Minimum direct gap, electron affinity and ionisation energy of films with (11-20) faces

Calculations with PBEsol in Quantum ESPRESSO 7.5 give the minimum direct gap, electron affinity and ionisation energy for the 12 films with (11-20) faces in the table below.

\begin{tabular}{lrrrrr}
\hline
crystal & crystal structure & film & minimum direct gap (eV) & electron affinity (eV) & ionisation energy (eV) \\
\hline
GaInP2(11-20) & R3m & 6.0 Å & 0.67 & 4.859 & 5.3 \\
AlGa2In2As5(11-20) & R3m & 6.2 Å & 0.54 & 4.778 & 5.1 \\
ScGaHgO4(11-20) & R3m & 5.0 Å & 2.56 & 4.284 & 6.8 \\
AlIn4Sb5(11-20) & R3m & 9.1 Å & 0.93 & 3.934 & 4.7 \\
Tl3AsSe3(11-20) & R3m & 14.6 Å & 0.84 & 3.797 & 4.6 \\
CdTe(11-20) & wurtzite & 9.2 Å & 1.64 & 3.774 & 5.4 \\
Ga3SbP2(11-20) & P3m1 & 4.0 Å & 1.69 & 3.765 & 5.3 \\
In3Sb2P(11-20) & P3m1 & 4.5 Å & 1.49 & 3.720 & 5.0 \\
SiSn3(11-20) & P3m1 & 8.8 Å, H-capped & 1.27 & 3.548 & 4.7 \\
Sc3InN4(11-20) & R-3m & 6.4 Å & 1.08 & 3.076 & 4.0 \\
ScAlN2(11-20) & – & 8 Å, Al at the surface & 0.84 & 3.072 & 3.7 \\
Na2HCl(11-20) & R-3m & 5.6 Å & 3.02 & 1.547 & 4.6 \\
\hline
\end{tabular}

On the whole, the ionisation energy is higher where the electron affinity is larger, although this is a tendency and not a strict rule. One exception: AlGa2In2As5(11-20) has a larger electron affinity than CdTe(11-20) (4.778 eV against 3.774 eV), while its ionisation energy is lower (5.1 eV against 5.4 eV). Averaged over the 4 crystals that contain gallium, the electron affinity is 4.421 eV, compared with 3.308 eV for the remaining crystals.